Calculated c-axis Drude plasma energy and density of states near the Fermi level of elemental crystals

The table lists the c-axis Drude plasma energy and density of states near the Fermi level of 9 elemental crystals. All values were calculated with PBE in Quantum ESPRESSO 7.5.

| crystal | c-axis Drude plasma energy (eV) | DOS within 0.2 eV of the Fermi level (states/eV per atom) |
|---|---|---|
| In (I4/mmm) | 9.9 | 0.5 |
| Al (I4_1/amd) | 13.2 | 0.5 |
| Sn (I4_1/amd) | 8.2 | 0.5 |
| Pb (hcp) | 8.6 | 0.6 |
| Hf (hcp) | 4.3 | 0.8 |
| Co (hcp) | 6.9 | 0.9 |
| Ti (P6/mmm) | 3.0 | 1.0 |
| Ti (hcp) | 3.8 | 1.1 |
| Y (hcp) | 5.0 | 2.0 |

Crystals with a higher c-axis Drude plasma energy mostly have a lower density of states near the Fermi level. One exception is Y. It has a higher c-axis Drude plasma energy than Ti (P6/mmm) (5.0 eV against 3.0 eV), but a higher density of states near the Fermi level (2.0 states/eV per atom against 1.0 states/eV per atom).